Calculated electron affinity, band gap and ionisation energy for films that contain potassium

The electron affinity, band gap and ionisation energy given here for 15 films that contain potassium were obtained by calculation, using HSE06@PBE as implemented in GPAW. The crystal structures had been relaxed with PBE before these calculations were made.

| crystal | crystal structure | film | electron affinity (eV) | band gap (eV) | ionisation energy (eV) |
|---|---|---|---|---|---|
| K2SiF6(110) | Fm-3m | 11.7 Å | 1.3 | 8.854 | 10.1 |
| K3Ag2F5(001) | – | 14 Å, Ag at the surface | 4.1 | 3.605 | 7.7 |
| KNaCl2(11-20) | R-3m | 6.4 Å | 1.5 | 5.369 | 6.8 |
| KNa2I3(001) | – | 11 Å, Na at the surface | 2.5 | 4.236 | 6.8 |
| KBr(001) | rock salt | 16.8 Å | 1.3 | 5.245 | 6.6 |
| KCl(110) | CsCl type | 16.3 Å | 1.1 | 5.482 | 6.6 |
| KI(001) | rock salt | 7.2 Å | 1.6 | 4.869 | 6.5 |
| KInTe2(101) | I4/mcm | 11.3 Å | 3.3 | 1.970 | 5.3 |
| KSbS2(001) | C2/c | 8.9 Å | 3.0 | 2.169 | 5.1 |
| KBiS2(11-20) | R-3m | 4.2 Å | 2.0 | 3.086 | 5.1 |
| KYS2(11-20) | R-3m | 6.1 Å | 1.9 | 3.048 | 5.0 |
| CsKTe3(110) | Cmc2_1 | 13.9 Å | 3.5 | 1.248 | 4.8 |
| KNaTe(001) | Pnma | 14.1 Å | 1.6 | 2.494 | 4.1 |
| K3GaP2(110) | C2/c | 14.6 Å | 2.2 | 1.773 | 3.9 |
| K4ZnP2(11-20) | R-3m | 8.5 Å | 2.3 | 0.865 | 3.2 |

Looking at the electron affinity and the band gap side by side, one tends to fall as the other rises. K3Ag2F5(001) and K3GaP2(110) go against this tendency. The electron affinity of K3Ag2F5(001) (4.1 eV) is larger than that of K3GaP2(110) (2.2 eV), yet its band gap (3.605 eV) is larger than the band gap of K3GaP2(110) (1.773 eV).